We report here the bulk moduli of 8 crystals of the CsCl type, as calculated at the revPBE level in the unnamed plane-wave code. The mean atomic mass given in the table is derived from the composition alone and is not a result of the calculations.

```
crystal  bulk modulus (GPa)  mean atomic mass (u)
FeAl                    172                    41
CoAl                    171                    43
TiCo                    170                    53
RuAl                    196                    64
CoGa                    167                    64
CuZn                    104                    64
PdIn                     99                   111
AuZn                    106                   131
```

At 196 GPa, the bulk modulus of RuAl is the highest in the set. The lowest value, 99 GPa, belongs to PdIn. Broadly speaking, the bulk modulus and the mean atomic mass move in opposite directions: where the former is higher, the latter is usually lower. This tendency is not without exceptions. RuAl has a higher bulk modulus than CoAl (196 GPa against 171 GPa), yet its mean atomic mass is higher (64 u against 43 u). The bulk modulus of CuZn (104 GPa) is close to that of AuZn (106 GPa), whereas their mean atomic masses differ appreciably (64 u and 131 u).